Calculated transverse speed of sound and longitudinal speed of sound of crystals that contain molybdenum

For 11 crystals that contain molybdenum, we collect here the transverse speed of sound and longitudinal speed of sound as calculated with PET-OMAD-S using UPET 0.3.1.

```
crystal,structure,transverse speed of sound (km/s),longitudinal speed of sound (km/s)
NbMo,R-3m,2.1,5.23
HfMoAsC,P3m1,3.1,5.55
NbVMo2,F-43m,2.5,5.59
NbVMo2,P2/m,2.5,5.59
TiMo7,P2/m,2.9,5.97
CrMo,CsCl type,3.1,6.38
TiRuMo2C2,Imm2,3.6,6.67
VMo3C2,Pc,4.0,7.29
TaV2MoC4,C2/m,4.2,7.44
MoN2,P6_3/mmc,5.0,8.77
MoO3,ReO3 type,5.1,9.18
```

At one end of the range sits MoO3, with a transverse speed of sound of 5.1 km/s. At the other end is NbMo, with 2.1 km/s. There is a general trend for the transverse speed of sound to be higher where the longitudinal speed of sound is higher. Still, there are departures from the trend, such as NbVMo2 (F-43m) and HfMoAsC. Here NbVMo2 (F-43m) has the higher longitudinal speed of sound, at 5.59 km/s against 5.55 km/s, while its transverse speed of sound is lower, at 2.5 km/s against 3.1 km/s.